Using r2SCANh as implemented in the unnamed plane-wave code, we computed the minimum direct gaps of 10 crystals of space group R-3 that contain oxygen. The table below summarizes these values. Before these calculations, the structures had been relaxed with PBE. The mean atomic mass listed here is fixed by the formula and is therefore not an outcome of the calculations.

| crystal | minimum direct gap (eV) | mean atomic mass (u) |
|---|---|---|
| ZnSnO3 | 2.9 | 46.42 |
| Li2TaSbO6 | 4.7 | 41.26 |
| Li2TaNbO6 | 4.2 | 38.37 |
| MgSnO3 | 4.2 | 38.20 |
| Li2TaAsO6 | 4.4 | 36.57 |
| Li2TaVO6 | 2.5 | 34.18 |
| Li2TaPO6 | 5.2 | 32.18 |
| MgGeO3 | 5.4 | 28.99 |
| MgTiO3 | 4.9 | 24.03 |
| MgSiO3 | 7.7 | 20.08 |

Of all the entries, MgSiO3 reaches the largest minimum direct gap, 7.7 eV, whereas Li2TaVO6 shows the smallest, 2.5 eV. Crystals with a higher mean atomic mass tend to have a smaller minimum direct gap. The trend does not hold for Li2TaSbO6 and Li2TaVO6. Although the mean atomic mass of Li2TaSbO6, 41.26 u, is higher than that of Li2TaVO6, 34.18 u, its minimum direct gap is larger, at 4.7 eV against 2.5 eV.